## Volume per atom and maximum zone-centre phonon frequency without LO shift of crystals of space group Fm-3m

This memo covers 12 crystals of space group Fm-3m. Their volume per atom and maximum zone-centre phonon frequency without LO shift come from EAM calculations run in LAMMPS 22 Jul 2025 and are given in the table that follows. The mean atomic mass in the table is not a calculated result. It follows directly from the formula.

| crystal | volume per atom (Å³) | mean atomic mass (u) | max. phonon at Γ, no LO shift (cm⁻¹) |
|---|---|---|---|
| Mg7Zr | 21.901 | 32.7 | 299.62 |
| Mg7Ta | 21.874 | 43.9 | 294.15 |
| AlNi3 | 10.641 | 50.8 | 352.91 |
| NiCu3 | 12.392 | 62.3 | 227.05 |
| Fe3Pd | 12.349 | 68.5 | 251.90 |
| TaNi3 | 12.106 | 89.3 | 254.50 |
| FeW3 | 14.881 | 151.8 | 227.67 |
| NiW3 | 15.099 | 152.6 | 208.50 |
| CoW3 | 15.195 | 152.6 | 209.34 |
| AgW3 | 16.642 | 164.8 | 193.87 |
| NiAu7 | 16.317 | 179.7 | 136.69 |
| TaW3 | 16.272 | 183.1 | 189.95 |

Sorting by maximum zone-centre phonon frequency without LO shift and by mean atomic mass gives broadly opposite orders, since crystals with a higher maximum zone-centre phonon frequency without LO shift tend to have a lower mean atomic mass. A counterexample: TaNi3 (maximum zone-centre phonon frequency without LO shift 254.50 cm⁻¹, mean atomic mass 89.3 u) and NiCu3 (maximum zone-centre phonon frequency without LO shift 227.05 cm⁻¹, mean atomic mass 62.3 u). The maximum zone-centre phonon frequency without LO shift of TaNi3 is higher, yet its mean atomic mass is higher. The highest maximum zone-centre phonon frequency without LO shift in the table belongs to AlNi3, and the lowest maximum zone-centre phonon frequency without LO shift belongs to NiAu7. With almost equal maximum zone-centre phonon frequency without LO shift, 227.05 cm⁻¹ for NiCu3 and 227.67 cm⁻¹ for FeW3, the two crystals still differ clearly in mean atomic mass, at 62.3 u and 151.8 u.